**The effective hole mass, refractive index, effective electron mass and band gap of crystals that contain selenium**

Calculations with HLE16 in VASP 6.6.1 gave the effective hole mass, refractive index, effective electron mass and band gap of 6 crystals that contain selenium. The table below shows the results. The calculations used structures relaxed beforehand with r2SCAN.

<table>
<tr><th>crystal</th><th>hole mass (mₑ)</th><th>long-wavelength refractive index</th><th>electron mass (mₑ)</th><th>band gap (eV)</th></tr>
<tr><td>AlGaCu2Te2Se2 (C2)</td><td>0.5</td><td>2.66</td><td>0.19</td><td>1.37</td></tr>
<tr><td>Mg6Se5S (P-62m)</td><td>0.6</td><td>2.30</td><td>0.20</td><td>3.09</td></tr>
<tr><td>Zn3HgSeS3 (P3m1)</td><td>0.7</td><td>2.25</td><td>0.25</td><td>2.07</td></tr>
<tr><td>Mg6SeS5 (P-62m)</td><td>0.7</td><td>2.16</td><td>0.26</td><td>3.97</td></tr>
<tr><td>Zn3CdSeS3 (P3m1)</td><td>0.6</td><td>2.13</td><td>0.26</td><td>2.79</td></tr>
<tr><td>Mg3ZnSe4 (P-43m)</td><td>0.7</td><td>1.99</td><td>0.27</td><td>3.47</td></tr>
</table>

The table shows a tendency. The higher the refractive index, the smaller the effective electron mass, in most cases. Averaged over the 3 crystals that contain zinc, the refractive index is 2.12. Averaged over the others, it is 2.37.